**Crystals of space group P-6m2: calculated elastic constant C33, elastic constant C13 and elastic constant C12**

All entries in the table below, the elastic constant C33, elastic constant C13 and elastic constant C12 of 13 crystals of space group P-6m2, are results of calculations with PET-OMAD-S performed in UPET.

```
crystal,C33 (GPa),C13 (GPa),C12 (GPa)
Ba2Ag2TeC,48.44,22.37,115
KSn2AsBr2,63.00,25.35,24
Li2AgAuSn2,105.14,26.22,89
InAg3Au3Sn,148.91,94.81,93
InCuPd2,239.55,124.84,107
Nb4Se3S,258.15,135.76,103
HfAlWC,280.64,117.62,91
Ta6AlGeC4,319.51,178.55,123
Zr3WN4,420.21,167.06,161
W4MoN5,564.84,280.70,213
TaNb4C5,606.74,158.25,149
W3Mo5N8,664.22,242.05,237
Ta2VN3,743.06,153.13,168
```

The elastic constant C13 and the elastic constant C12 broadly go together: where the elastic constant C13 is higher, the elastic constant C12 is usually higher as well. A counterexample is provided by HfAlWC and Ba2Ag2TeC. With an elastic constant C13 of 117.62 GPa, HfAlWC lies above Ba2Ag2TeC at 22.37 GPa, but its elastic constant C12, at 91 GPa, is lower than the 115 GPa found for Ba2Ag2TeC. For Ta6AlGeC4 and Ta2VN3, the elastic constant C13 values are 178.55 GPa and 153.13 GPa, respectively, so Ta6AlGeC4 has the higher elastic constant C13. Its elastic constant C12 of 123 GPa is nevertheless lower than the 168 GPa of Ta2VN3, which again goes against the tendency. A useful split is between the 4 crystals that contain nitrogen and the others. The mean elastic constant C12 is 195 GPa for the former and 99 GPa for the latter.